Volume per atom and Poisson's ratio for a set of crystals of space group F-43m

The table lists the volume per atom and Poisson's ratio of 10 crystals of space group F-43m. All values were calculated with PET-OMat-S in UPET.

```
crystal	volume per atom (Å³)	Poisson's ratio
LiMgHgPd	17.40	0.405
NiCu2Sn	13.84	0.401
LiNdMgHg	24.26	0.387
ZnNiCuPd	12.86	0.376
TiCu4Mo	13.32	0.340
HfNi4Sn	13.66	0.338
ZrPd5	16.61	0.334
Fe2CoPb	14.16	0.328
Hf5SnN8	13.36	0.311
YTiFe4	14.43	0.272
```

The Poisson's ratio is highest for LiMgHgPd, at 0.405, and lowest for YTiFe4, at 0.272. Volume per atom and Poisson's ratio vary without a clear pattern across the table.

These calculations do not show whether all of these crystals can be made. Some exist only on paper.